In the table below, 6 crystals of space group P3_121 are listed together with their lattice parameter a, transverse speed of sound and Young's modulus, which were calculated with PBE using VASP.

```
crystal   a (Å)  transverse speed of sound (km/s)  Young's modulus (GPa)
SiO2     5.0293                              4.12                  89.62
GeO2     5.0884                              2.54                  63.50
TiO2     5.7557                              2.60                  41.23
Te       4.5165                              1.56                  35.56
HgO      3.7764                              0.99                  24.49
HgTe     4.7399                              0.94                  17.06
```

Of the crystals listed, SiO2 has the highest Young's modulus, at 89.62 GPa, and HgTe the lowest, at 17.06 GPa. As a rule, the crystals with the higher Young's modulus are also those with the higher transverse speed of sound. GeO2 and TiO2 run against this tendency. Although GeO2 has the higher Young's modulus (63.50 GPa, compared with 41.23 GPa for TiO2), its transverse speed of sound of 2.54 km/s is lower than the 2.60 km/s of TiO2.